The table below lists the maximum atomic spin moment and maximum gap near the Fermi level of 19 point defects in crystals that contain oxygen, calculated with PBE in SIESTA 5.4.2. Geometries come from an earlier relaxation with LDA.

```
crystal    crystal structure                                                              defect  max. spin moment of an atom (μB)  max. gap near the Fermi level (eV)
CaMg3O8                  R-3                                        Mg vacancy, cell of 23 atoms                              0.36                               3.284
ScIn3O6                   R3                                          Zn-doped, cell of 40 atoms                              0.12                               2.312
CaZrO3                  P3m1  Lu-doped, +2% biaxial strain in the (0001) plane, cell of 30 atoms                              0.11                               3.494
ZrHfTi2O8               Cmm2                                          Cl-doped, cell of 24 atoms                              0.30                               2.485
ZrO2                P4_2/nmc                                           P-doped, cell of 24 atoms                              0.39                               1.340
Al2O3                    R-3                                          Zn-doped, cell of 40 atoms                              0.12                               5.562
MgZnSn2O6                 R3                                        Zn vacancy, cell of 39 atoms                              0.24                               2.319
Ta2O5                   Cmmm                                           N-doped, cell of 28 atoms                              0.66                               0.991
Mg3Zn5O8                Amm2                          Mg vacancy (site 2 of 2), cell of 31 atoms                              0.40                               1.675
Al2CoO4               spinel                                        Co vacancy, cell of 27 atoms                              2.86                               0.684
AlInO3                   R3c                                        Al vacancy, cell of 39 atoms                              0.34                               2.655
K2TaNbO6              P4/mmm                                    O interstitial, cell of 31 atoms                              1.26                               0.353
LaYO3                   P3m1                                        La vacancy, cell of 29 atoms                              0.28                               4.143
Si2N2O                Cmc2_1                                           F-doped, cell of 30 atoms                              0.22                               4.013
ScZnInO4                 R3m                                        Sc vacancy, cell of 27 atoms                              0.46                               1.886
Na2SO4                  Fddd                                                             16.7% V                              0.21                               4.080
La2Si3O9              P6_3/m                                        La vacancy, cell of 27 atoms                              0.44                               4.367
ScZnGaO4                 R3m                                        Ga vacancy, cell of 27 atoms                              0.33                               2.921
Li2TaNbO6                 R3                                        Nb vacancy, cell of 39 atoms                              0.92                               2.134
```

In general, a larger maximum atomic spin moment goes with a smaller maximum gap near the Fermi level in this table, though not in every case. One case against the tendency: the La vacancy in La2Si3O9, with a larger maximum atomic spin moment than Zn-doped ScIn3O6 (0.44 μB against 0.12 μB), has a maximum gap near the Fermi level of 4.367 eV, which is larger than the 2.312 eV of Zn-doped ScIn3O6. A mean maximum atomic spin moment of 1.11 μB holds for the 3 crystals that contain aluminium, against 0.42 μB for all others. At 2.86 μB, the maximum atomic spin moment of the Co vacancy in Al2CoO4 is the largest in the table, while Lu-doped CaZrO3 has the smallest, 0.11 μB.